Calculated distance to the site's neighbours and substitution energy of tin-doped crystals

Calculations with PET-OMat-S in UPET give the distance to the site's neighbours and substitution energy for the 12 tin-doped crystals in the table below.

```
crystal     crystal structure                             defect  mean distance to neighbours (Å)  substitution energy (eV)
MgSiO3                    R32         Sn-doped, cell of 40 atoms                            2.064                     3.316
Ba2ZrTiO6                P4mm         Sn-doped, cell of 40 atoms                            2.084                     4.504
Ga2NiS4                     –  Sn-doped, sheet, cell of 28 atoms                            2.527                     1.596
MgGeN2                 Pna2_1         Sn-doped, cell of 32 atoms                            2.061                     1.135
Ta2O5                    Cmmm         Sn-doped, cell of 28 atoms                            2.070                     5.931
Al2Fe                  I4/mmm         Sn-doped, cell of 27 atoms                            2.792                     1.737
AlCu3                  P4/mmm         Sn-doped, cell of 32 atoms                            2.686                     1.049
InCo3BiS2                R-3m         Sn-doped, cell of 28 atoms                            2.746                    −0.726
In2SbAs                 P-4m2         Sn-doped, cell of 32 atoms                            2.830                     0.846
AlBi3O6                    R3         Sn-doped, cell of 30 atoms                            2.149                    −0.137
GeO2                     Pbcn         Sn-doped, cell of 24 atoms                            2.054                     0.272
Al3Ga2InP6                 Cm         Sn-doped, cell of 36 atoms                            2.523                     1.027
```

The distance to the site's neighbours is largest for Sn-doped In2SbAs, at 2.830 Å, and smallest for Sn-doped GeO2, at 2.054 Å. For these crystals, the substitution energy does not rise or fall in any regular way with the distance to the site's neighbours. Of the crystals in the table, 5 contain oxygen. Their mean distance to the site's neighbours is 2.084 Å, while that of the others is 2.595 Å. Take Sn-doped MgSiO3 and Sn-doped GeO2: their distances to the site's neighbours (2.064 Å and 2.054 Å) are close, while their substitution energies (3.316 eV and 0.272 eV) are clearly apart. Each defect is neutral, and its energy assumes that atoms are exchanged with the pure elements.